### Table of density of states near the Fermi level and defect formation energy for boron vacancies in crystals that contain boron

Calculated values of density of states near the Fermi level and defect formation energy for 11 boron vacancies in crystals that contain boron follow. All runs used PBE in VASP 6.6.1.

```json
[
  {"crystal": "MoB2", "crystal structure": "R-3m", "defect": "B vacancy (site 1 of 2), cell of 23 atoms", "DOS within 0.4 eV of the Fermi level (states/eV per atom)": 0.36, "defect formation energy (eV)": 2.026},
  {"crystal": "YB2", "crystal structure": "P6/mmm", "defect": "B vacancy, −1% biaxial strain in the (0001) plane, cell of 35 atoms", "DOS within 0.4 eV of the Fermi level (states/eV per atom)": 0.35, "defect formation energy (eV)": 1.504},
  {"crystal": "Mo3B2", "crystal structure": "P4/mbm", "defect": "B vacancy, cell of 29 atoms", "DOS within 0.4 eV of the Fermi level (states/eV per atom)": 0.53, "defect formation energy (eV)": 1.417},
  {"crystal": "FeCoB2", "crystal structure": "Pmn2_1", "defect": "B vacancy (site 2 of 2), cell of 31 atoms", "DOS within 0.4 eV of the Fermi level (states/eV per atom)": 0.71, "defect formation energy (eV)": 1.399},
  {"crystal": "FeNiB2", "crystal structure": "Pmn2_1", "defect": "B vacancy (next to 2 B, 3 Fe and 4 Ni), cell of 31 atoms", "DOS within 0.4 eV of the Fermi level (states/eV per atom)": 0.53, "defect formation energy (eV)": 0.945},
  {"crystal": "TiMn2B6", "crystal structure": "R-3m", "defect": "B vacancy, cell of 35 atoms", "DOS within 0.4 eV of the Fermi level (states/eV per atom)": 0.41, "defect formation energy (eV)": 0.904},
  {"crystal": "LaB5C", "crystal structure": "P4mm", "defect": "B vacancy (1-fold site), cell of 55 atoms", "DOS within 0.4 eV of the Fermi level (states/eV per atom)": 0.19, "defect formation energy (eV)": 0.879},
  {"crystal": "Fe2WB3", "crystal structure": "Amm2", "defect": "B vacancy (site 2 of 4), cell of 35 atoms", "DOS within 0.4 eV of the Fermi level (states/eV per atom)": 0.62, "defect formation energy (eV)": 0.803},
  {"crystal": "LiGeB4", "crystal structure": "Pmmm", "defect": "B vacancy (site 2 of 2), cell of 23 atoms", "DOS within 0.4 eV of the Fermi level (states/eV per atom)": 0.22, "defect formation energy (eV)": 0.787},
  {"crystal": "CoNiB2", "crystal structure": "Amm2", "defect": "B vacancy (site 1 of 2), cell of 23 atoms", "DOS within 0.4 eV of the Fermi level (states/eV per atom)": 0.49, "defect formation energy (eV)": 0.571},
  {"crystal": "GaBBi2", "crystal structure": "P3m1", "defect": "B vacancy, cell of 35 atoms", "DOS within 0.4 eV of the Fermi level (states/eV per atom)": 0.24, "defect formation energy (eV)": -2.484}
]
```

The highest density of states near the Fermi level belongs to the B vacancy in FeCoB2, the lowest to the B vacancy in LaB5C. No clear trend links density of states near the Fermi level and defect formation energy across these crystals. Mean density of states near the Fermi level: 0.62 states/eV per atom for the 3 crystals that contain iron, 0.35 states/eV per atom for the rest.

The defects are neutral, and their energies are for atoms exchanged with the pure elements.